Here are 12 films with (311) faces, each with its surface energy and mean nearest-neighbour distance as calculated with PET-MAD-S 1.6 in UPET.

```
crystal     crystal structure    film  surface energy (J/m²)  mean nearest-neighbour distance (Å)
Mg(311)                   fcc   5.4 Å                  0.830                                 3.11
Ag(311)                   fcc   9.8 Å                  1.095                                 2.84
Ta(311)                   bcc   6.4 Å                  3.011                                 2.69
Ru(311)                   fcc   9.2 Å                  3.008                                 2.57
Ir(311)                   fcc   3.5 Å                  2.910                                 2.55
Cu3Pt(311)         Cu3Au type   6.6 Å                  2.010                                 2.51
Rh(311)                   fcc   4.6 Å                  2.681                                 2.46
Cu(311)                   fcc   4.3 Å                  1.868                                 2.44
Al2Pd(311)       antifluorite   3.6 Å                  1.651                                 2.42
AuGe2(311)           fluorite   3.7 Å                  0.733                                 2.41
SrF2(311)            fluorite  10.6 Å                  1.018                                 2.37
Mn(311)                   fcc  13.6 Å                  3.459                                 2.33
```

Sorting by mean nearest-neighbour distance leaves the surface energy scattered without a visible pattern. The range of surface energy runs from 0.733 J/m² for AuGe2(311) up to 3.459 J/m² for Mn(311).